The table below lists the minimum direct gap and mean nearest-neighbour distance of 8 crystals that contain silicon, calculated at the HSE06 level with the unnamed plane-wave code.

```
crystal	structure	minimum direct gap (eV)	mean nearest-neighbour distance (Å)
Lu3Si5N9O	Pbcm	4.506	1.8036
Y3Si5N9O	Pbcm	4.341	1.8098
La2CdSiO6	R-3	5.878	1.9643
Cu2SiS3	Cmc2_1	2.748	2.1745
CdCu2SiS4	Pmn2_1	2.340	2.2345
RuSi	P2_13	0.875	2.3620
Ag2SiSe3	Cmc2_1	1.821	2.3849
SiGe	zinc blende	2.498	2.4038
```

A smaller minimum direct gap is mostly found in crystals whose mean nearest-neighbour distance is larger. Not all pairs follow the trend. For SiGe, the mean nearest-neighbour distance is larger than for RuSi (2.4038 Å against 2.3620 Å), while the minimum direct gap of SiGe (2.498 eV) is larger than that of RuSi (0.875 eV).